For 10 crystals with the bcc structure, the mean nearest-neighbour distance and Fermi velocity were calculated with rSCAN, using GPAW. The results are collected in the following table.

| crystal | mean nearest-neighbour distance (Å) | mean Fermi velocity (×10⁵ m/s) |
|---|---|---|
| V | 2.5860 | 4.101 |
| Mo | 2.7269 | 8.243 |
| Ti | 2.8091 | 2.983 |
| Ag | 2.8279 | 14.372 |
| Au | 2.8491 | 14.621 |
| Nb | 2.8530 | 5.835 |
| Li | 3.0226 | 9.195 |
| In | 3.2534 | 15.945 |
| Sn | 3.2662 | 15.443 |
| Sb | 3.2685 | 14.848 |

The largest mean nearest-neighbour distance in the table was that of Sb, 3.2685 Å, and the smallest was that of V, 2.5860 Å. As a tendency, the mean nearest-neighbour distance increased along with the Fermi velocity across the table. One exception was Ag: its Fermi velocity was higher than that of Nb (14.372 ×10⁵ m/s against 5.835 ×10⁵ m/s), yet its mean nearest-neighbour distance, 2.8279 Å, was smaller than the 2.8530 Å of Nb.